## Outward shift of the neighbours, density of states near the Fermi level and defect formation energy of point defects in crystals that contain hafnium

Each of the 11 point defects in crystals that contain hafnium in the table has its outward shift of the neighbours, density of states near the Fermi level and defect formation energy listed, as calculated with PBEsol in VASP.

```
crystal    crystal structure                                                                 defect  mean outward shift of neighbours (Å)  DOS within 0.4 eV of the Fermi level (states/eV per atom)  defect formation energy (eV)
ZrHf2W3N6                P-6                             Hf vacancy (site 2 of 2), cell of 35 atoms                                 0.108                                                       0.25                           4.7
HfC                   I4/mmm  Hf vacancy, +0.5% biaxial strain in the (001) plane, cell of 31 atoms                                 0.094                                                       0.25                           9.5
ZrHfN2                 P-3m1                                    Zr-on-Hf antisite, cell of 32 atoms                                 0.021                                                       0.26                           0.1
HfTiCN                   R3m                    N vacancy (next to 3 Hf and 3 Ti), cell of 31 atoms                                 0.046                                                       0.27                           3.2
HfPtSi2               Pmn2_1                                           Pt vacancy, cell of 31 atoms                                -0.049                                                       0.35                           2.2
Hf2Ti6CN7             I4/mmm                              N vacancy (site 2 of 3), cell of 31 atoms                                 0.042                                                       0.38                           2.9
Hf2NbMoN4              P-6m2                    N vacancy (next to 3 Hf and 3 Nb), cell of 31 atoms                                 0.004                                                       0.47                           3.3
HfWC                    P3m1                                            W vacancy, cell of 26 atoms                                 0.057                                                       0.50                           4.3
HfBe2                 P6/mmm                                           Hf vacancy, cell of 35 atoms                                 0.015                                                       0.57                           4.7
Zr3Hf2Pb               P-6m2                                           Pb vacancy, cell of 23 atoms                                -0.010                                                       1.01                           1.7
ZrHf                    R-3m                                    Hf-on-Zr antisite, cell of 32 atoms                                -0.013                                                       1.41                          -0.1
```

- Crystals with a higher defect formation energy mostly have a larger outward shift of the neighbours as well.
- The tendency does not hold for the Hf vacancy in HfBe2 and the N vacancy in HfTiCN. The defect formation energy of the Hf vacancy in HfBe2 is higher, at 4.7 eV against 3.2 eV, but its outward shift of the neighbours is smaller: 0.015 Å against 0.046 Å.
- We find a further exception in the Pt vacancy in HfPtSi2 and the Zr-on-Hf antisite in ZrHfN2. Here the Pt vacancy in HfPtSi2 has the higher defect formation energy, 2.2 eV versus 0.1 eV, while its outward shift of the neighbours of -0.049 Å is smaller than the value of 0.021 Å for the Zr-on-Hf antisite in ZrHfN2.
- No crystal here exceeds the defect formation energy of the Hf vacancy in HfC, which is 9.5 eV, and none falls below that of the Hf-on-Zr antisite in ZrHf, which is -0.1 eV.

Here the defects carry no charge, and their energies refer to exchange of atoms with the pure elements.